This section reports product of resistivity and mean free path, basal-plane Drude plasma energy and formation energy of 10 crystals that contain carbon, computed with PBEsol in the unnamed plane-wave code.

\begin{tabular}{lrrr}
\hline
crystal & resistivity × mean free path (×10⁻¹⁶ Ω m²) & basal-plane Drude plasma energy (eV) & formation energy (eV/atom) \\
\hline
HfMoCN (P3m1) & 16.053 & 4.23 & -0.7023 \\
TiTaCN (P4/mmm) & 7.087 & 7.65 & -1.1907 \\
VWMoC (P3m1) & 8.488 & 5.46 & 0.1786 \\
NbWC2 (P-6m2) & 10.530 & 5.17 & -0.2298 \\
Zr2PC (P-3m1) & 13.371 & 3.75 & -1.0215 \\
TiTa2VC2 (P3m1) & 14.243 & 3.08 & -0.5817 \\
MoGeC2 (R3m) & 19.832 & 3.59 & 0.5967 \\
Ta3VC2 (P3m1) & 29.957 & 2.62 & -0.5954 \\
Pd2BC2 (I4/mmm) & 11.475 & 5.34 & 0.8305 \\
LaC2 (I4/mmm) & 12.184 & 5.36 & -0.1421 \\
\hline
\end{tabular}

Crystals with a larger product of resistivity and mean free path tend to have a lower basal-plane Drude plasma energy, though not in every case. LaC2 and NbWC2 do not follow this tendency. LaC2 has the larger product of resistivity and mean free path (12.184 ×10⁻¹⁶ Ω m² against 10.530 ×10⁻¹⁶ Ω m²), but its basal-plane Drude plasma energy (5.36 eV) is higher than that of NbWC2 (5.17 eV). The highest basal-plane Drude plasma energy in the table belongs to TiTaCN (7.65 eV), the lowest to Ta3VC2 (2.62 eV).